Calculations with PBEsol, carried out in Quantum ESPRESSO 7.5, provide the outward shift of the neighbours, maximum shift of a host atom and defect formation energy of the 9 gold vacancies in crystals that contain gold listed below.

```
crystal	crystal structure	defect	mean outward shift of neighbours (Å)	max. shift of a host atom (Å)	defect formation energy (eV)
Al2Au	antifluorite	Au vacancy, cell of 23 atoms	-0.112	0.112	3.07
LaAl3Au	I4mm	Au vacancy, cell of 24 atoms	-0.223	0.269	2.52
MnAu	CsCl type	Au vacancy, cell of 31 atoms	-0.077	0.077	1.60
ZnAu	NiAs type	Au vacancy, cell of 31 atoms	-0.140	0.162	1.19
Au3Pd	I4/mmm	Au vacancy (site 1 of 2), cell of 31 atoms	-0.044	0.064	1.16
Au2Pb	cubic Laves	Au vacancy, cell of 23 atoms	-0.074	0.076	0.65
AuPd3Sn2	P-3m1	Au vacancy, cell of 35 atoms	-0.026	0.270	0.51
Au	fcc	Au vacancy, cell of 26 atoms	-0.050	0.050	0.45
GaAu5	R32	Au vacancy (next to 10 Au and 2 Ga), cell of 23 atoms	-0.073	0.166	0.39
```

In general, crystals with a larger outward shift of the neighbours have a lower defect formation energy, although the relation is not strict. One exception is the Au vacancy in Au3Pd, compared with the Au vacancy in GaAu5. Although the outward shift of the neighbours of the Au vacancy in Au3Pd is larger (-0.044 Å against -0.073 Å), its defect formation energy (1.16 eV) is higher than that of the Au vacancy in GaAu5 (0.39 eV). The defect formation energy ranges from 0.39 eV for the Au vacancy in GaAu5 to 3.07 eV for the Au vacancy in Al2Au. Defect energies are stated for neutral defects, with atoms exchanged with the pure elements.